Calculated minimum direct gap, density and maximum zone-centre phonon frequency without LO shift for 20 crystals of space group Immm. Method: PBEsol. Code: the unnamed code. Mean atomic mass here is a formula value, not an output of the runs.

```
crystal,minimum direct gap (eV),mean atomic mass (u),density (g/cm³),"max. phonon at Γ, no LO shift (cm⁻¹)"
Hf2GeO6,1.1,58,9.5,667.07
Hf3PbO8,1.4,73,9.3,754.19
Hf3GeO8,2.2,61,8.7,804.44
Hf2SiSnO8,2.0,53,7.8,805.09
ZrHf2TiO8,2.7,52,7.2,788.37
Y3In2N5,0.9,57,6.9,570.07
Sc3Ga2N5,1.0,34,5.5,645.83
ZrTiGe2O8,1.4,34,5.4,805.47
Si3GeO8,3.8,24,4.8,903.61
ZrTiSi2O8,1.3,27,4.6,857.76
Ba2SrS3,2.2,76,4.2,211.61
SrMg2O3,3.3,31,4.2,557.34
Sr2CaF6,7.0,37,4.0,345.74
Sc2TeS2,1.1,56,3.9,331.10
SrCa2O3,2.8,36,3.9,534.38
Na2NiO2,1.1,27,3.7,596.15
Mg2SnS3,1.0,44,3.7,276.81
Na3Ag2Cl5,2.0,46,3.6,214.61
KIn2Cl3,2.0,63,3.4,143.29
NaLiCu2S2,1.6,37,2.8,426.56
```

Si3GeO8 has the highest maximum zone-centre phonon frequency without LO shift in the table, 903.61 cm⁻¹. KIn2Cl3 has the lowest, 143.29 cm⁻¹. Maximum zone-centre phonon frequency without LO shift and density tend to rise together here. There are exceptions. One case that does not fit: Si3GeO8 against Hf2GeO6. The maximum zone-centre phonon frequency without LO shift of Si3GeO8 is higher (903.61 cm⁻¹ against 667.07 cm⁻¹). Its density is lower (4.8 g/cm³ against 9.5 g/cm³).